# Computed values for point defects in crystals that contain sulfur: change in volume per atom and distance to the site's neighbours

The table below lists the change in volume per atom and distance to the site's neighbours of 10 point defects in crystals that contain sulfur, all calculated with PET-MAD-S 1.6 in UPET.

```
crystal	crystal structure	defect	change in volume (%)	mean distance to neighbours (Å)
NaCu4S4	P-3m1	6.25% I	2.9	2.742
Pb5Se2S3	R-3m	5% Ag	-1.1	2.986
Pb3SeS2	C2/m	8.33% Bi	-0.4	2.924
Cu2SnS3	Cc	8.33% Zn	1.0	2.355
Cu3AsS4	Pmn2_1	Se-doped, cell of 32 atoms	1.1	2.399
LiNbS3	R-3	Cd-doped, cell of 30 atoms	0.7	2.674
Pb2SeS	R-3m	25% P, +1.5% biaxial strain in the (0001) plane	-0.5	2.952
PtSnSe2S2	Imm2	6.25% Cl	0.5	2.646
CuS2	Pa-3	12.5% Se	2.6	2.180
Mo6SnS8	R-3	Br-doped, cell of 30 atoms	1.4	2.583
```

Of all the entries, Pb5Se2S3 with 5% Ag shows the smallest change in volume per atom and NaCu4S4 with 6.25% I the largest, with values of -1.1 % and 2.9 % respectively. As a rule, though not without exceptions, the crystals whose distance to the site's neighbours is larger are those whose change in volume per atom is smaller.

The comparison of NaCu4S4 with 6.25% I with Cu2SnS3 with 8.33% Zn runs against this pattern. Although NaCu4S4 with 6.25% I has a larger distance to the site's neighbours (2.742 Å versus 2.355 Å), its change in volume per atom of 2.9 % is larger than that of Cu2SnS3 with 8.33% Zn (1.0 %). Averaged over the 3 crystals that contain lead, the change in volume per atom is -0.7 %. For the remaining crystals the mean is 1.5 %.